The table gives calculated volume per atom, formation energy and density for 10 crystals of three elements. The calculations were done in SIESTA at the optB88-vdW level. Only the mean atomic mass is not a calculated result here. It follows from the formula alone.

```json
[
  {"crystal": "ScVO4", "structure": "I4_1/amd", "volume per atom (Å³)": 11.94, "formation energy (eV/atom)": -3.2434, "mean atomic mass (u)": 27, "density (g/cm³)": 3.71},
  {"crystal": "Ti2I3Cl3", "structure": "Pm", "volume per atom (Å³)": 30.36, "formation energy (eV/atom)": -1.6572, "mean atomic mass (u)": 73, "density (g/cm³)": 3.98},
  {"crystal": "TiSeS", "structure": "P2/m", "volume per atom (Å³)": 20.78, "formation energy (eV/atom)": -1.4816, "mean atomic mass (u)": 53, "density (g/cm³)": 4.23},
  {"crystal": "CrPI", "structure": "P-6m2", "volume per atom (Å³)": 25.63, "formation energy (eV/atom)": -0.1985, "mean atomic mass (u)": 70, "density (g/cm³)": 4.53},
  {"crystal": "HfSnS4", "structure": "P2/m", "volume per atom (Å³)": 22.94, "formation energy (eV/atom)": -1.2381, "mean atomic mass (u)": 71, "density (g/cm³)": 5.13},
  {"crystal": "MgZnO2", "structure": "Pmmn", "volume per atom (Å³)": 9.81, "formation energy (eV/atom)": -2.4976, "mean atomic mass (u)": 30, "density (g/cm³)": 5.15},
  {"crystal": "GaIn3P4", "structure": "Pm-3m", "volume per atom (Å³)": 21.13, "formation energy (eV/atom)": 0.0149, "mean atomic mass (u)": 67, "density (g/cm³)": 5.29},
  {"crystal": "Nb3MoSi8", "structure": "P2/m", "volume per atom (Å³)": 14.83, "formation energy (eV/atom)": -0.3214, "mean atomic mass (u)": 50, "density (g/cm³)": 5.59},
  {"crystal": "Bi4Te5Se", "structure": "R-3m", "volume per atom (Å³)": 35.13, "formation energy (eV/atom)": -0.2861, "mean atomic mass (u)": 155, "density (g/cm³)": 7.34},
  {"crystal": "NiIrGe", "structure": "Pmn2_1", "volume per atom (Å³)": 13.74, "formation energy (eV/atom)": -0.1232, "mean atomic mass (u)": 108, "density (g/cm³)": 13.04}
]
```

In general, the volume per atom and the mean atomic mass go up together, although not in every case. CrPI and NiIrGe depart from this pattern. The volume per atom is larger for CrPI (25.63 Å³) than for NiIrGe (13.74 Å³), yet the mean atomic mass of CrPI, at 70 u, is lower than the 108 u found for NiIrGe. The volume per atom ranges from 9.81 Å³ for MgZnO2 up to 35.13 Å³ for Bi4Te5Se.